## Table of maximum gap near the Fermi level, distance to the site's neighbours and change in volume per atom for magnesium-doped crystals that contain phosphorus

Below are 11 magnesium-doped crystals that contain phosphorus. The maximum gap near the Fermi level, distance to the site's neighbours and change in volume per atom in the table come from PBEsol calculations run in VASP 6.6.1.

| crystal | crystal structure | defect | max. gap near the Fermi level (eV) | mean distance to neighbours (Å) | change in volume (%) |
|---|---|---|---|---|---|
| GaInAsP | P-4m2 | Mg-doped, +1.5% biaxial strain in the (001) plane, cell of 32 atoms | 0.369 | 2.54 | 0.869 |
| AlGa2As2P | Pm | Mg-doped, cell of 24 atoms | 0.762 | 2.52 | 1.111 |
| AlInAsP | P3m1 | Mg-doped, cell of 36 atoms | 0.808 | 2.56 | 0.540 |
| AlGa2In2P5 | R3m | Mg-doped, cell of 30 atoms | 0.808 | 2.47 | -0.622 |
| CdGeP2 | I-42d | Mg-doped, cell of 32 atoms | 0.943 | 2.52 | -0.166 |
| Ga2InP3 | P3m1 | Mg-doped, cell of 24 atoms | 0.957 | 2.48 | 1.261 |
| AlGaInP3 | P3m1 | Mg-doped, cell of 24 atoms | 1.077 | 2.49 | 1.053 |
| Al3GaAsP3 | Cm | Mg-doped, −1% biaxial strain in the (001) plane, cell of 32 atoms | 1.205 | 2.49 | 0.742 |
| Al2InAsP2 | P3m1 | Mg-doped, cell of 24 atoms | 1.240 | 2.49 | -0.647 |
| GaAlP2 | P-4m2 | Mg-doped, cell of 32 atoms | 1.478 | 2.48 | 1.080 |
| LiVPO5 | Pnma | Mg-doped, cell of 32 atoms | 1.887 | 2.08 | 0.264 |

The change in volume per atom ranges from -0.647 % for Mg-doped Al2InAsP2 up to 1.261 % for Mg-doped Ga2InP3. The maximum gap near the Fermi level does not follow the change in volume per atom in any clear way across these crystals. Of these crystals, 7 contain gallium. Their mean change in volume per atom is 0.785 %, while the others have a mean of -0.002 %.